### Crystals that contain oxygen: computed maximum atomic spin moment and volume per atom

The following maximum atomic spin moment and volume per atom of 10 crystals that contain oxygen were calculated with VASP at the PBE+U level.

| crystal | structure | max. spin moment of an atom (μB) | volume per atom (Å³) |
|---|---|---|---|
| K2Mn4Zn2O7 | P4_2/mnm | 4.5 | 14.57 |
| Lu3YFe4O12 | Pm | 4.2 | 11.22 |
| Mn3BiO6 | P6_3mc | 3.9 | 12.54 |
| Mg3FeRh8O16 | Cm | 3.7 | 11.50 |
| NaCoW2O8 | P2/c | 3.1 | 12.22 |
| Sr4CrIrO8 | Cmmm | 2.8 | 14.00 |
| KCr3As5O19 | Cm | 2.4 | 15.29 |
| Ca2NiOsO6 | P2_1/c | 1.8 | 11.69 |
| SrYNi2O5 | P4/mmm | 1.6 | 12.39 |
| RbBa2V3O10 | P4/mmm | 0.0 | 14.20 |

No clear link between volume per atom and maximum atomic spin moment appears among these crystals.